Results for crystals that contain silicon: volume per atom and elastic constant C11

The values in this table come from SevenNet-l3i5 calculations in SevenNet and cover the volume per atom and elastic constant C11 of 11 crystals that contain silicon.

| crystal | volume per atom (Å³) | C11 (GPa) |
|---|---|---|
| ThPt2Si2 (Fmmm) | 18.147 | 197 |
| Zr5AlSiC3 (R3m) | 16.211 | 257 |
| TiSiPb2O6 (P4/mmm) | 11.498 | 360 |
| Ru4SiPb (P-6m2) | 15.161 | 187 |
| SiSnC2 (R3m) | 13.198 | 302 |
| Ru4SiGe3 (R3) | 14.422 | 237 |
| SiSn (NiAs type) | 23.081 | 51 |
| KSiB12 (P4/mmm) | 10.385 | 291 |
| KScSiO4 (P6_3) | 17.516 | 57 |
| Ni4Si3Ge3 (P-6m2) | 13.914 | 158 |
| TiSi2GeSn2C2 (P3m1) | 19.113 | 111 |

- Of all entries, TiSiPb2O6 reaches the highest elastic constant C11 (360 GPa), while SiSn shows the lowest (51 GPa).
- Ranking the crystals by volume per atom and by elastic constant C11 gives broadly opposite orders, with a larger volume per atom usually meaning a lower elastic constant C11.
- The tendency does not hold between Zr5AlSiC3 and Ni4Si3Ge3: the volume per atom is 16.211 Å³ for Zr5AlSiC3 and 13.914 Å³ for Ni4Si3Ge3, but the elastic constant C11 is 257 GPa for Zr5AlSiC3 and 158 GPa for Ni4Si3Ge3, so Zr5AlSiC3 has the higher elastic constant C11.